This table holds the band gaps of 11 crystals that contain tin. The numbers come from G0W0@PBE calculations run in VASP. We did not relax the structures with the same method. The relaxation was done before, with PBEsol. No calculation is needed for the mean atomic mass. The formula gives it.

```
crystal,structure,band gap (eV),mean atomic mass (u)
Sn4TeSeS2,Pm,0.498,93
ZnAg2SnS4,I-42m,0.715,66
ZrSnS4,Pc,0.755,56
ZrPtSn,half-Heusler,1.266,135
Tl4SnS4,P-43m,1.559,118
SnO2,Pa-3,1.673,50
GeSnC2,P-4m2,1.772,54
ZrSnO3,P4mm,1.929,52
GeSnO4,P2_1/c,1.947,43
MoSnPbO6,P312,1.975,58
Si2GeSnO8,Immm,4.729,31
```

The band gap spans from 0.498 eV for Sn4TeSeS2 to 4.729 eV for Si2GeSnO8. As a rule, a higher mean atomic mass comes with a smaller band gap. There may be exceptions. The trend is not strict. For MoSnPbO6 the mean atomic mass is 58 u, for SnO2 it is 50 u. So MoSnPbO6 has the higher mean atomic mass. But the band gap of MoSnPbO6 (1.975 eV) is larger than that of SnO2 (1.673 eV). Of the crystals listed, 3 contain germanium. Their band gap averages 2.816 eV, against 1.296 eV for the others.